PBEsol calculations in VASP 6.6.1 supplied the work function and density of states near the Fermi level of the 17 films with (010) faces in the following table.

```json
[
  {"crystal": "Pt2SiGe(010)", "crystal structure": "Pmc2_1", "film": "18.0 Å", "work function (eV)": 4.7, "DOS within 0.2 eV of the Fermi level (states/eV per atom)": 0.37},
  {"crystal": "CrCdTe2(010)", "crystal structure": "R3m", "film": "6.7 Å", "work function (eV)": 4.6, "DOS within 0.2 eV of the Fermi level (states/eV per atom)": 0.39},
  {"crystal": "HfTiN2(010)", "crystal structure": "C2/m", "film": "9.3 Å", "work function (eV)": 3.0, "DOS within 0.2 eV of the Fermi level (states/eV per atom)": 0.39},
  {"crystal": "RuWO4(010)", "crystal structure": "Cmmm", "film": "10.3 Å", "work function (eV)": 5.2, "DOS within 0.2 eV of the Fermi level (states/eV per atom)": 0.45},
  {"crystal": "LaPt2SiGe(010)", "crystal structure": "–", "film": "11 Å, La at the surface", "work function (eV)": 4.1, "DOS within 0.2 eV of the Fermi level (states/eV per atom)": 0.45},
  {"crystal": "Cu2Pt(010)", "crystal structure": "P2_1/m", "film": "6.7 Å", "work function (eV)": 4.7, "DOS within 0.2 eV of the Fermi level (states/eV per atom)": 0.50},
  {"crystal": "Ba2Si3Ge(010)", "crystal structure": "Imm2", "film": "4.7 Å", "work function (eV)": 2.3, "DOS within 0.2 eV of the Fermi level (states/eV per atom)": 0.53},
  {"crystal": "PtRhO4(010)", "crystal structure": "Cmmm", "film": "12.8 Å", "work function (eV)": 6.6, "DOS within 0.2 eV of the Fermi level (states/eV per atom)": 0.60},
  {"crystal": "PtSi(010)", "crystal structure": "Pnma", "film": "3.6 Å", "work function (eV)": 5.1, "DOS within 0.2 eV of the Fermi level (states/eV per atom)": 0.62},
  {"crystal": "ZrRuSi2(010)", "crystal structure": "Pmc2_1", "film": "14.1 Å", "work function (eV)": 3.0, "DOS within 0.2 eV of the Fermi level (states/eV per atom)": 0.65},
  {"crystal": "Ta2Nb2CN3(010)", "crystal structure": "C2/m", "film": "4.5 Å", "work function (eV)": 4.1, "DOS within 0.2 eV of the Fermi level (states/eV per atom)": 0.67},
  {"crystal": "TaW2Mo(010)", "crystal structure": "Cmm2", "film": "9.0 Å", "work function (eV)": 4.8, "DOS within 0.2 eV of the Fermi level (states/eV per atom)": 0.70},
  {"crystal": "TaVH(010)", "crystal structure": "Cm", "film": "8.0 Å", "work function (eV)": 3.8, "DOS within 0.2 eV of the Fermi level (states/eV per atom)": 0.84},
  {"crystal": "WMo(010)", "crystal structure": "Pmm2", "film": "6.7 Å", "work function (eV)": 4.9, "DOS within 0.2 eV of the Fermi level (states/eV per atom)": 0.86},
  {"crystal": "TaNb2N3(010)", "crystal structure": "Cm", "film": "4.4 Å", "work function (eV)": 4.0, "DOS within 0.2 eV of the Fermi level (states/eV per atom)": 0.90},
  {"crystal": "FeTe2(010)", "crystal structure": "Pnnm", "film": "9.2 Å", "work function (eV)": 4.8, "DOS within 0.2 eV of the Fermi level (states/eV per atom)": 0.98},
  {"crystal": "CsRb3Na2(010)", "crystal structure": "–", "film": "13 Å, Na at the surface", "work function (eV)": 2.3, "DOS within 0.2 eV of the Fermi level (states/eV per atom)": 0.99}
]
```

- The density of states near the Fermi level and the work function show no evident connection here.
- For FeTe2(010) and CsRb3Na2(010) the density of states near the Fermi level is nearly equal (0.98 states/eV per atom, 0.99 states/eV per atom), while the work function differs markedly (4.8 eV, 2.3 eV).
- Averaged over the 5 crystals that contain platinum, the work function is 5.0 eV, against 3.9 eV for the others.